We calculated the band gap, mean nearest-neighbour distance and formation energy of 7 crystals of space group C2 with PBEsol in VASP and list the results below. The column of mean atomic mass is fixed by the composition and does not depend on the calculations.

```
crystal      band gap (eV)  mean atomic mass (u)  mean nearest-neighbour distance (Å)  formation energy (eV/atom)
Cu2BrN                0.00                    55                                 1.97                        0.22
BeAg2SiS4             1.13                    48                                 2.17                       -0.48
AlIn4As3N2            0.00                    74                                 2.22                       -0.18
AlGaInSbAs2           0.20                    81                                 2.53                       -0.22
TiTaSi2Ge2            0.00                    72                                 2.57                       -0.50
Cu4AuSn               0.00                    95                                 2.61                       -0.03
AuPdSn4Bi4            0.00                   161                                 2.84                       -0.13
```

The smallest mean nearest-neighbour distance, 1.97 Å, belongs to Cu2BrN, and the largest, 2.84 Å, to AuPdSn4Bi4. Crystals with a larger mean nearest-neighbour distance tend to have a higher mean atomic mass as well. Compared with Cu2BrN, BeAg2SiS4 has a larger mean nearest-neighbour distance (2.17 Å against 1.97 Å) but a lower mean atomic mass (48 u against 55 u), contrary to the trend.